Table of elastic constant C13, volume per atom and Poisson's ratio for crystals that contain iron

I calculated the elastic constant C13, volume per atom and Poisson's ratio of 9 crystals that contain iron with PET-OMat-S, using UPET 0.3.1, and put the results in the table below.

```json
[
  {"crystal": "Fe2CoNi (I-4m2)", "C13 (GPa)": 131.21, "volume per atom (Å³)": 11.3, "Poisson's ratio": 0.38},
  {"crystal": "TaFeN2 (P-6m2)", "C13 (GPa)": 105.75, "volume per atom (Å³)": 10.3, "Poisson's ratio": 0.37},
  {"crystal": "FePd (WC type)", "C13 (GPa)": 105.18, "volume per atom (Å³)": 13.9, "Poisson's ratio": 0.33},
  {"crystal": "Zr2FePd3 (R-3m)", "C13 (GPa)": 106.32, "volume per atom (Å³)": 16.9, "Poisson's ratio": 0.33},
  {"crystal": "Ti2GaFe3 (P6_3/mmc)", "C13 (GPa)": 104.31, "volume per atom (Å³)": 13.2, "Poisson's ratio": 0.31},
  {"crystal": "BeFeCo2 (P4/mmm)", "C13 (GPa)": 130.91, "volume per atom (Å³)": 10.1, "Poisson's ratio": 0.26},
  {"crystal": "Ba2TaFeO6 (P4/mmm)", "C13 (GPa)": 86.91, "volume per atom (Å³)": 13.9, "Poisson's ratio": 0.24},
  {"crystal": "Mn2Fe9Co (P-6m2)", "C13 (GPa)": 61.67, "volume per atom (Å³)": 10.2, "Poisson's ratio": 0.20},
  {"crystal": "Fe2NiPt (I4/mmm)", "C13 (GPa)": 18.66, "volume per atom (Å³)": 11.8, "Poisson's ratio": -0.02}
]
```

The elastic constant C13 and the Poisson's ratio follow each other fairly well: a higher elastic constant C13 mostly means a higher Poisson's ratio, with some exceptions. I'd point to BeFeCo2 and FePd as one exception. The elastic constant C13 is 130.91 GPa for BeFeCo2 and 105.18 GPa for FePd, while the Poisson's ratio is 0.26 for BeFeCo2 and 0.33 for FePd, so the Poisson's ratio of BeFeCo2 is lower despite its higher elastic constant C13. Of all the entries, Fe2CoNi comes out with the highest elastic constant C13 (131.21 GPa), while the lowest elastic constant C13 belongs to Fe2NiPt (18.66 GPa).